Calculated mean nearest-neighbour distance and density for crystals that contain hafnium

With GFN1-xTB in tblite 0.8.0, we calculate the mean nearest-neighbour distance and density of 12 crystals that contain hafnium and list them below. Unlike the other columns, the mean atomic mass is not a calculated result but follows from the formula.

| crystal | structure | mean nearest-neighbour distance (Å) | density (g/cm³) | mean atomic mass (u) |
|---|---|---|---|---|
| HfSi4CN8 | Pm | 1.6854 | 4.5 | 29.64 |
| Zr3HfSe2S6 | C2 | 2.5175 | 4.5 | 66.87 |
| Zr3HfS8 | I-42m | 2.5247 | 4.7 | 59.05 |
| Zr3HfS8 | P-42m | 2.5250 | 4.7 | 59.05 |
| HfTi3Se8 | Cm | 2.4458 | 5.7 | 79.49 |
| ZrHfTi2Se8 | Pmm2 | 2.5188 | 5.7 | 83.10 |
| Zr3HfSe8 | P-43m | 2.6785 | 6.3 | 90.33 |
| HfTi5CN5 | P3m1 | 2.0887 | 7.3 | 41.66 |
| HfTi3C4 | C2/m | 2.1101 | 7.4 | 46.27 |
| HfTi4N5 | Immm | 2.0842 | 7.8 | 44.00 |
| HfTi3C2N2 | Pmm2 | 2.1010 | 7.8 | 46.77 |
| HfTi3CN3 | P4mm | 2.0569 | 8.0 | 47.02 |

The mean nearest-neighbour distance ranges from 1.6854 Å for HfSi4CN8 to 2.6785 Å for Zr3HfSe8. Crystals with a larger mean nearest-neighbour distance mostly have a higher mean atomic mass as well. Zr3HfS8 (I-42m) and HfTi3Se8 break the tendency. The mean nearest-neighbour distance is larger for Zr3HfS8 (I-42m) (2.5247 Å, against 2.4458 Å), while the mean atomic mass is lower for Zr3HfS8 (I-42m) (59.05 u, against 79.49 u).